**Table of maximum atomic spin moments for crystals that contain oxygen**

This entry collects maximum atomic spin moments for 15 crystals that contain oxygen. The values come from LAK calculations carried out in VASP 6.6.1. The geometries come from an earlier relaxation with PBEsol. No calculation is needed for the mean atomic mass, which is determined by the formula.

<table>
<tr><th>crystal</th><th>mean atomic mass (u)</th><th>max. spin moment of an atom (μB)</th></tr>
<tr><td>HfNbV2O8 (P2)</td><td>41.8</td><td>1.56</td></tr>
<tr><td>NaLa2FeO6 (R-3)</td><td>45.3</td><td>2.69</td></tr>
<tr><td>HfVO4 (R-3m)</td><td>48.9</td><td>1.14</td></tr>
<tr><td>MoO2 (fluorite)</td><td>42.6</td><td>1.86</td></tr>
<tr><td>TaFeS2O2 (P2/m)</td><td>55.5</td><td>3.62</td></tr>
<tr><td>VPb2SbO6 (Amm2)</td><td>68.3</td><td>1.61</td></tr>
<tr><td>TiVO4 (Pmc2_1)</td><td>27.1</td><td>1.05</td></tr>
<tr><td>Na4IrRuO6 (C2)</td><td>40.1</td><td>1.73</td></tr>
<tr><td>Li4TaRh3O8 (R-3m)</td><td>40.3</td><td>0.56</td></tr>
<tr><td>PrBrO (P4/nmm)</td><td>78.9</td><td>1.81</td></tr>
<tr><td>ScTiAl2O6 (R3)</td><td>24.3</td><td>0.87</td></tr>
<tr><td>NiO (R-3m)</td><td>37.3</td><td>1.58</td></tr>
<tr><td>Li4TaIr3O8 (R-3m)</td><td>57.1</td><td>0.55</td></tr>
<tr><td>TiFeO3 (R3c)</td><td>30.3</td><td>3.80</td></tr>
<tr><td>Gd2AlGaO6 (Cm)</td><td>50.7</td><td>6.70</td></tr>
</table>

The largest maximum atomic spin moment here belongs to Gd2AlGaO6 (6.70 μB), and the smallest to Li4TaIr3O8 (0.55 μB). Knowing the mean atomic mass of a crystal in this set gives little indication of its maximum atomic spin moment. The 3 crystals that contain iron have a mean maximum atomic spin moment of 3.37 μB. For the remainder the mean is 1.75 μB.